For 12 crystals that contain calcium, the table gives elastic constant C13, transverse speed of sound and elastic constant C33. Everything in it was computed with PBEsol in Quantum ESPRESSO 7.5.

```
crystal,structure,C13 (GPa),transverse speed of sound (km/s),C33 (GPa)
CaAl2C2,P-3m1,49,6.077,245.0
CaMoN2,P6_3/mmc,111,5.125,503.2
Ca2SO,P4/mmm,32,4.291,164.4
CaGaSiH,P3m1,24,3.592,69.6
CaCo2Ge2,I4/mmm,71,3.257,167.5
CaFe2As2,I4/mmm,63,3.248,130.6
CaNbNO2,P4mm,87,3.223,86.5
Ca2PbN2,I4/mmm,40,3.152,181.1
Ca4PdS6,R-3c,27,2.598,89.9
Sr2CaTe3,P-3m1,27,2.180,59.0
CaPd2Ge2,I4/mmm,91,2.023,154.0
CaIF,P4/nmm,8,1.812,14.9
```

Broadly, the crystals with a higher transverse speed of sound are the ones with a higher elastic constant C33, though there are exceptions. CaGaSiH doesn't fit that tendency. Its transverse speed of sound is higher than that of Ca2PbN2 (3.592 km/s against 3.152 km/s), yet its elastic constant C33 is lower (69.6 GPa against 181.1 GPa).

The same thing happens with CaNbNO2 and CaPd2Ge2. The transverse speed of sound of CaNbNO2 is higher than that of CaPd2Ge2 (3.223 km/s vs. 2.023 km/s), yet its elastic constant C33 is lower (86.5 GPa vs. 154.0 GPa). The highest transverse speed of sound here belongs to CaAl2C2, at 6.077 km/s. The lowest transverse speed of sound belongs to CaIF, at 1.812 km/s.